We ran PBEsol calculations in Quantum ESPRESSO for 12 crystals of two elements. The table shows the resulting Poisson's ratio and elastic constant C11.

| crystal | structure | Poisson's ratio | C11 (GPa) |
|---|---|---|---|
| Be2C | antifluorite | 0.0844 | 583 |
| AlP | wurtzite | 0.2820 | 152 |
| NiRu | P4/mmm | 0.2993 | 440 |
| Ta2C | CdI2 type | 0.2668 | 496 |
| NbAl3 | I4/mmm | 0.1752 | 259 |
| Si3Sn | R3m | 0.2494 | 135 |
| K3Sb | Fm-3m | 0.2802 | 19 |
| SiSn | wurtzite | 0.2422 | 119 |
| Ti3Hg | Pm-3n | 0.2559 | 260 |
| ZrO2 | fluorite | 0.3096 | 551 |
| WSi | CsCl type | 0.3824 | 293 |
| ZrN | NiAs type | 0.2527 | 504 |

- In this table, Poisson's ratio and elastic constant C11 show no clear relation.
- Compare Si3Sn and ZrN. The Poisson's ratio is nearly equal (0.2494 and 0.2527). The elastic constant C11, however, is 135 GPa and 504 GPa.
- WSi has the highest Poisson's ratio in the table, with 0.3824. Be2C has the lowest Poisson's ratio, with 0.0844.